### Crystals with the bcc structure: density and volume per atom

What follows is a table of 8 crystals with the bcc structure together with their density and volume per atom. The values are not measured but calculated, using PBEsol as implemented in VASP.

| crystal | density (g/cm³) | volume per atom (Å³) |
|---|---|---|
| Mn | 8.79 | 10.4 |
| Pd | 12.07 | 14.6 |
| Re | 21.06 | 14.7 |
| As | 6.84 | 18.2 |
| Ge | 6.60 | 18.3 |
| Zr | 6.96 | 21.8 |
| Gd | 8.43 | 31.0 |
| Sr | 2.85 | 51.0 |

The density broadly moves against the volume per atom, so that crystals whose volume per atom is larger tend to have a density that is lower. The tendency does not hold everywhere. Compared with Mn, Re has the larger volume per atom (14.7 Å³ against 10.4 Å³) but a density that is higher, 21.06 g/cm³ against 8.79 g/cm³.

The greater density of Re may seem surprising, given that its atoms occupy more room than those of Mn. The explanation lies wholly in the mean atomic mass, which is 186 u for Re and only 55 u for Mn, and density is simply this mass divided by the volume per atom. Gd and As form another such case. The volume per atom of Gd (31.0 Å³) is larger than that of As (18.2 Å³), and still the density of Gd is higher, at 8.43 g/cm³ compared with 6.84 g/cm³. Density is the ratio of mean atomic mass to volume per atom, and in the comparison of Gd with As the numerator decides the matter. The atoms of Gd weigh 157 u on average, against 75 u for As, which more than offsets the larger volume per atom of Gd. Pd, with a volume per atom of 14.6 Å³, and Re, with 14.7 Å³, are hardly to be told apart by this measure, but their densities, 12.07 g/cm³ and 21.06 g/cm³, are clearly different.